This table reports calculated Fermi velocities for 14 crystals that contain nickel. The calculations were made with WC in Elk. The structures used here had previously been relaxed with PBEsol. The mean atomic mass in the table is not a result of the calculations but follows from the chemical formula.

```
crystal	mean Fermi velocity (×10⁵ m/s)	mean atomic mass (u)
NiRu2Mo (P-6m2)	3.11	89.2
TaNbNi2 (P4/mmm)	3.91	97.8
NiPtRu2 (P-6m2)	3.12	114.0
LiNiSO (R3m)	2.73	28.4
V2Ni (antifluorite)	2.45	53.5
Ni2AgSn (Heusler)	6.31	86.0
Fe2Ni (antifluorite)	2.54	56.8
NiAg3 (Cu3Au type)	5.12	95.6
Ni3Ge (Cu3Au type)	1.46	62.2
NiSi2 (fluorite)	6.68	38.3
NiSi2 (I4/mmm)	6.32	38.3
AlNiCuPt (P4mm)	4.48	86.1
TiNi (CsCl type)	3.47	53.3
NiSiAs (half-Heusler)	5.83	53.9
```

The Fermi velocity is highest for NiSi2 (fluorite) and lowest for Ni3Ge, with values of 6.68 ×10⁵ m/s and 1.46 ×10⁵ m/s. Across this set, the mean atomic mass gives no reliable indication of the Fermi velocity.